The table below lists the density and volume per atom of 11 crystals of two elements, as I calculated them with LDA in the unnamed plane-wave code. The mean atomic mass in the table is not a calculated result. It follows from the formula.

```
crystal,structure,density (g/cm³),mean atomic mass (u),volume per atom (Å³)
CsBr,rock salt,4.1,106.4,43.34
CsBr,CsCl type,5.0,106.4,35.48
SrTe,rock salt,5.1,107.6,34.76
La5Mg,P-62m,6.5,119.8,30.60
CuI,Cmcm,6.4,95.2,24.67
InSe,C2/m,6.5,96.9,24.66
NbAs,I4_1md,8.3,83.9,16.84
Ti3Al5,P4/mmm,3.8,34.8,15.19
TiAl3,Cu3Au type,3.6,32.2,14.96
Ti2Co,cubic Laves,6.3,51.6,13.49
ZnCu,CsCl type,9.1,64.5,11.81
```

No crystal here has a density above that of ZnCu (9.1 g/cm³) or below that of TiAl3 (3.6 g/cm³). There is no clear tendency linking the volume per atom with the density among these crystals. Mean atomic mass divided by volume per atom gives the density. In the units used here, u and Å³, the quotient times 1.6605 is the density in g/cm³. For the crystals that contain titanium, 3 in all, the density averages 4.6 g/cm³, while the others average 6.4 g/cm³.